# Crystals of four elements: minimum direct gaps

We calculated the minimum direct gaps of 11 crystals of four elements with WC. The calculations used GPAW. The table gives the results. Before these calculations, all structures had been relaxed with r2SCAN. The mean atomic mass comes from the chemical formula, not from the calculations.

| crystal | structure | minimum direct gap (eV) | mean atomic mass (u) |
|---|---|---|---|
| Ba2ZrSnO6 | Fm-3m | 4.1 | 58 |
| NbSn2BiO6 | Amm2 | 2.4 | 64 |
| CsMo2BiO8 | P-3m1 | 3.5 | 55 |
| Zn4AlInO7 | P6_3/mmc | 1.2 | 40 |
| MgHgTeSe | R3m | 0.2 | 108 |
| Na2NbVO6 | Fm-3m | 0.6 | 29 |
| Ba2YTaO6 | Fm-3m | 3.4 | 64 |
| Li2NbVO6 | Fm-3m | 0.6 | 25 |
| KNiPS4 | P4_2/mnm | 0.9 | 37 |
| Mg4Si3GeN8 | P1 | 4.1 | 23 |
| CsScTl2F6 | I4/m | 4.1 | 70 |

The minimum direct gap does not follow the mean atomic mass in any clear way here. The 3 crystals that contain niobium have a mean minimum direct gap of 1.2 eV. The others have a mean of 2.7 eV.